# Table of density, band gap and mean nearest-neighbour distance for crystals that contain gallium

Listed are 12 crystals that contain gallium with their density, band gap and mean nearest-neighbour distance, as calculated with PBEsol in VASP. Mean atomic masses derive from the formulas, not from the calculations.

```
crystal             density (g/cm³)  mean atomic mass (u)  band gap (eV)  mean nearest-neighbour distance (Å)
Sc2ZnGa (Heusler)              5.19                    56            0.0                                2.859
Ga2InP3 (P6_3mc)               4.41                    58            0.9                                2.385
NaGa2CuO4 (P-6m2)              5.17                    36            0.0                                1.957
GaBi (rock salt)               9.08                   139            0.0                                2.943
AlGa2In3As6 (P3m1)             5.22                    80            0.0                                2.514
AlGa3AsN3 (Pm)                 5.41                    44            0.0                                1.999
Ga6As5P (Cm)                   5.13                    69            0.6                                2.410
Al2GaAsP2 (Imm2)               3.41                    43            1.3                                2.385
Ga2HgS4 (I-42m)                5.06                    67            1.4                                2.331
Ga3Cd5 (Pmmm)                  7.99                    96            0.0                                2.981
GaInSn2O6 (R3)                 6.80                    52            0.8                                2.068
GaInBSb3 (P3m1)                5.80                    93            0.0                                2.497
```

Crystals with a higher mean atomic mass generally have a larger mean nearest-neighbour distance. The tendency does not hold for Ga6As5P and Sc2ZnGa: the mean atomic mass of Ga6As5P is higher (69 u against 56 u), while its mean nearest-neighbour distance is smaller (2.410 Å against 2.859 Å). Ga3Cd5 has the largest mean nearest-neighbour distance in the table, at 2.981 Å, and NaGa2CuO4 the smallest, at 1.957 Å.